# Calculated elastic constant C44 and Young's modulus for crystals that contain mercury

Below are the calculated elastic constant C44 and Young's modulus of 10 crystals that contain mercury. The calculations used SevenNet-l3i5+D3(BJ) as implemented in SevenNet.

```json
[
  {"crystal": "HgCl", "structure": "I4/mmm", "C44 (GPa)": 4.57, "Young's modulus (GPa)": 20},
  {"crystal": "HgBr", "structure": "I4/mmm", "C44 (GPa)": 5.66, "Young's modulus (GPa)": 22},
  {"crystal": "HgF", "structure": "I4/mmm", "C44 (GPa)": 6.85, "Young's modulus (GPa)": 20},
  {"crystal": "HgCdSe2", "structure": "P6_3mc", "C44 (GPa)": 9.31, "Young's modulus (GPa)": 31},
  {"crystal": "Cd3Hg4Se3S4", "structure": "R3m", "C44 (GPa)": 10.30, "Young's modulus (GPa)": 34},
  {"crystal": "CdHgS2", "structure": "P3m1", "C44 (GPa)": 10.57, "Young's modulus (GPa)": 35},
  {"crystal": "ZnHgSeS", "structure": "R3m", "C44 (GPa)": 11.93, "Young's modulus (GPa)": 38},
  {"crystal": "ZnHgSe2", "structure": "P6_3mc", "C44 (GPa)": 12.77, "Young's modulus (GPa)": 40},
  {"crystal": "MgHgS2", "structure": "P3m1", "C44 (GPa)": 13.46, "Young's modulus (GPa)": 41},
  {"crystal": "Mg2CdHg2S5", "structure": "I-4m2", "C44 (GPa)": 19.69, "Young's modulus (GPa)": 38}
]
```

Of all the entries, Mg2CdHg2S5 reaches the highest elastic constant C44 and HgCl the lowest, with 19.69 GPa and 4.57 GPa respectively. In most pairs of crystals, the one with the higher elastic constant C44 also has the higher Young's modulus. The comparison of Mg2CdHg2S5 with ZnHgSe2 runs against the tendency: the elastic constant C44 of Mg2CdHg2S5 is higher (19.69 GPa against 12.77 GPa), whereas its Young's modulus is lower (38 GPa against 40 GPa). No consistent trend in elastic constant C44 appears in the series HgF 6.85 GPa, HgCl 4.57 GPa, HgBr 5.66 GPa, although only one element changes, each time to the next member of its group. The mean elastic constant C44 is 13.19 GPa for the 5 crystals that contain sulfur and 7.83 GPa for all other entries.